### Results for crystals that contain mercury: formation energy, volume per atom and maximum zone-centre phonon frequency without LO shift

This table collects our MACE-MPA-0 results for the formation energy, volume per atom and maximum zone-centre phonon frequency without LO shift of 8 crystals that contain mercury. We run all calculations in MACE.

```
crystal      structure  formation energy (eV/atom)  volume per atom (Å³)  max. phonon at Γ, no LO shift (cm⁻¹)
HgSiH2O4        Pmc2_1                      −1.427                 9.471                               3155.69
Nd2HgSiO6       P4/mmm                      −2.178                13.066                                981.83
MgZn2HgO4         Ima2                      −1.509                14.394                                548.50
ZnHgO2            P3m1                      −0.878                15.138                                519.03
Ti2HgO2           P4mm                      −1.775                19.016                                493.35
Zn2HgSe3    I2_12_12_1                      −0.388                23.317                                195.99
Au2HgSiSe4       I-42m                      −0.151                26.381                                334.55
Au2HgSnSe4       I-42m                      −0.151                28.936                                176.66
```

Of all entries, HgSiH2O4 shows the highest maximum zone-centre phonon frequency without LO shift (3155.69 cm⁻¹) and Au2HgSnSe4 the lowest maximum zone-centre phonon frequency without LO shift (176.66 cm⁻¹). Sorting the rows by maximum zone-centre phonon frequency without LO shift shows that the volume per atom mostly drops along the way, so a higher maximum zone-centre phonon frequency without LO shift tends to mean a smaller volume per atom. The tendency does not hold for Au2HgSiSe4 and Zn2HgSe3. Although Au2HgSiSe4 has the higher maximum zone-centre phonon frequency without LO shift of the two, 334.55 cm⁻¹ against 195.99 cm⁻¹, its volume per atom of 26.381 Å³ is larger than the 23.317 Å³ of Zn2HgSe3. Among the crystals that contain silicon, 3 in all, the mean maximum zone-centre phonon frequency without LO shift is 1490.69 cm⁻¹. For the rest it is 386.71 cm⁻¹.

Calculations like these cannot tell whether every listed crystal can be made, and some exist only on paper.